Each of the 7 single layers below appears with its band gap, ionisation energy and electron affinity, computed with PW91 in Quantum ESPRESSO 7.5. The crystal structures were relaxed with PBE before these calculations.

```
crystal	band gap (eV)	ionisation energy (eV)	electron affinity (eV)
Sn2BrN	0.70	5.494	4.8
ScInBiSbTe6	0.24	5.236	5.0
Hf2TiSe2S4	0.39	5.838	5.4
HfSnS4	0.34	6.661	6.3
ZrSnS4	0.29	6.642	6.4
TiSnF8	3.94	10.810	6.9
SnPbF8	2.54	10.440	7.9
```

At 3.94 eV, the band gap of TiSnF8 is the largest in the table, while ScInBiSbTe6 has the smallest, 0.24 eV. On the whole, the band gap follows the ionisation energy, with a higher ionisation energy usually accompanied by a larger band gap. This does not hold for HfSnS4 and Sn2BrN. The ionisation energy of HfSnS4 is higher (6.661 eV against 5.494 eV), while its band gap is smaller (0.34 eV against 0.70 eV). The 3 crystals that contain sulfur have a mean band gap of 0.34 eV, while the others average 1.85 eV.